**Ionisation energy, electron affinity and band gap of films that contain magnesium**

The table below lists the ionisation energy, electron affinity and band gap of 18 films that contain magnesium, calculated with HSE06@PBE in GPAW 26.7.0. The crystal structures used here had been relaxed beforehand with PBE.

\begin{tabular}{lrrrrr}
\hline
crystal & crystal structure & film & ionisation energy (eV) & electron affinity (eV) & band gap (eV) \\
\hline
CaMg2Sb2(0001) & P-3m1 & 22.7 Å & 4.24 & 2.465 & 1.77 \\
Mg2Ge(111) & antifluorite & 14.8 Å & 3.49 & 2.635 & 0.86 \\
MgZnSe2(11-20) & R3m & 6.2 Å & 6.51 & 3.357 & 3.15 \\
MgCdSeS(11-20) & P3m1 & 6.3 Å & 6.59 & 3.497 & 3.09 \\
MgCdTe2(11-20) & P3m1 & 9.3 Å & 6.11 & 3.435 & 2.67 \\
MgBe3O4(11-20) & P3m1 & 7.2 Å & 7.35 & 1.799 & 5.55 \\
Mg2PCl(11-20) & P3m1 & 5.9 Å & 5.42 & 3.535 & 1.89 \\
MgH2(001) & rutile & 15.0 Å & 6.18 & 1.715 & 4.46 \\
Mg2ZnO3(010) & C2/m & 9.1 Å & 6.53 & 3.408 & 3.13 \\
MgSe(110) & rock salt & 3.9 Å & 5.94 & 3.335 & 2.61 \\
SrMg2Bi2(11-20) & P-3m1 & 4.8 Å & 4.73 & 2.973 & 1.75 \\
MgZn2O3(010) & Imm2 & 4.9 Å & 7.34 & 3.827 & 3.51 \\
MgZnCdTe3(11-20) & P3m1 & 6.8 Å & 5.87 & 3.352 & 2.52 \\
MgZnTe2(110) & Pmc2\_1 & 7.8 Å & 6.04 & 3.188 & 2.86 \\
Mg2TeS(001) & – & 12 Å, S at the surface & 5.10 & 3.294 & 1.80 \\
MgTe(001) & – & 12 Å, Te at the surface & 5.43 & 4.085 & 1.35 \\
MgZn2CdO4(11-20) & P3m1 & 6.7 Å & 7.13 & 4.309 & 2.82 \\
MgCdSe2(11-20) & P3m1 & 8.6 Å & 6.66 & 3.809 & 2.85 \\
\hline
\end{tabular}

Of the crystals in the table, MgBe3O4(11-20) has the largest band gap, 5.55 eV, and Mg2Ge(111) the smallest, 0.86 eV. On the whole, crystals with a larger band gap also tend to have a higher ionisation energy, although the trend is not without exceptions. MgH2(001) is one case that doesn't fit. Its band gap of 4.46 eV is larger than the 2.82 eV of MgZn2CdO4(11-20). Its ionisation energy of 6.18 eV is lower than the 7.13 eV of MgZn2CdO4(11-20). Splitting the table into the 4 crystals that contain oxygen and those that do not, we find mean values of the band gap of 3.75 eV and 2.40 eV respectively.